Listed here are 12 films that contain oxygen together with their minimum direct gap and electron affinity, each obtained from a PBE calculation in GPAW 26.7.0. Before these calculations, each structure was relaxed with PBEsol.

```
crystal         crystal structure    film  minimum direct gap (eV)  electron affinity (eV)
BeO(110)                 P4_2/mnm  14.7 Å                     5.97                     1.0
ZrHfO4(010)                  Pmmn   5.4 Å                     2.49                     2.1
HfO2(100)                P4_2/nmc   3.6 Å                     3.95                     2.1
ZrO2(001)                I4_1/amd  13.3 Å                     3.28                     2.8
ZrTiO4(100)                 I-4m2   7.8 Å                     3.17                     3.9
MgHfTiO5(001)                C2/m  10.1 Å                     1.97                     4.0
Ga2O3(0001)                  R-3c   6.7 Å                     3.21                     4.1
ZnO(100)                 P4_2/mnm   8.3 Å                     1.15                     4.4
TeO2(001)                P4_12_12   5.6 Å                     1.21                     4.5
CaSb2O6(11-20)              P-31m  10.5 Å                     1.76                     5.3
MgSnO3(11-20)                 R-3   7.9 Å                     1.32                     5.5
SnSiO4(100)                Pmn2_1   7.4 Å                     0.41                     5.8
```

There is a broad tendency for the electron affinity to move opposite to the minimum direct gap, so that a larger minimum direct gap mostly comes with a smaller electron affinity. Not every pair follows it, however. For Ga2O3(0001) the minimum direct gap is 3.21 eV and for ZrHfO4(010) it is 2.49 eV, so Ga2O3(0001) has the larger minimum direct gap, but its electron affinity of 4.1 eV is larger than the 2.1 eV found for ZrHfO4(010). The largest minimum direct gap in the set belongs to BeO(110) (5.97 eV), and the smallest belongs to SnSiO4(100) (0.41 eV).